Change in volume per atom, distance to the site's neighbours and density of states near the Fermi level of point defects in crystals that contain titanium

All 17 point defects in crystals that contain titanium in the table were run with PBE in Quantum ESPRESSO, and the columns give change in volume per atom, distance to the site's neighbours and density of states near the Fermi level.

```
crystal,crystal structure,defect,change in volume (%),mean distance to neighbours (Å),DOS within 0.4 eV of the Fermi level (states/eV per atom)
TiTaSi2C4,P3m1,25% Al,2.2,2.0071,0.286
TiFe,CsCl type,25% Co,0.6,2.5630,0.603
Ti3NbCN3,R3m,16.7% O,0.6,2.2170,0.464
HfTiCN,P4/mmm,"12.5% Zr, +0.5% biaxial strain in the (001) plane",0.1,2.2528,0.287
TiO,P-62m,"Bi-doped, cell of 36 atoms",4.9,2.3834,0.242
TiAlCoPt,Pmmm,25% Sc,1.7,2.7999,0.661
Sr2TiRuO6,P4/mmm,8.33% N,0.3,1.7771,0.157
Hf3TiN4,I4/mmm,"O-doped, cell of 32 atoms",0.3,2.3509,0.376
Zr2HfTiN4,R3m,"C-doped, cell of 32 atoms",0.4,2.2086,0.342
HfTi3N4,P4/mmm,25% C,1.5,2.1353,0.345
TiMo3CN3,P3m1,5.56% B,0.8,2.1822,0.438
TiPdGe,P-62m,"Al-doped, cell of 27 atoms",0.2,2.6659,0.702
Ti4NbN5,R-3m,20% O,0.9,2.2138,0.481
HfTiMo2Si4,Pmm2,6.25% Ge,0.5,2.8713,0.613
Ti2NbN3,P-3m1,"S-doped, cell of 24 atoms",4.6,2.3746,0.427
ZrTi2VC4,Pmmm,"Nb-doped, cell of 32 atoms",1.5,2.1964,0.312
TiGaCu6,P4/mmm,"Hg-doped, cell of 32 atoms",1.5,2.7019,0.629
```

The largest change in volume per atom in the table belongs to Bi-doped TiO at 4.9 %, and the smallest to HfTiCN with 12.5% Zr at 0.1 %. No clear trend links density of states near the Fermi level to change in volume per atom in this set.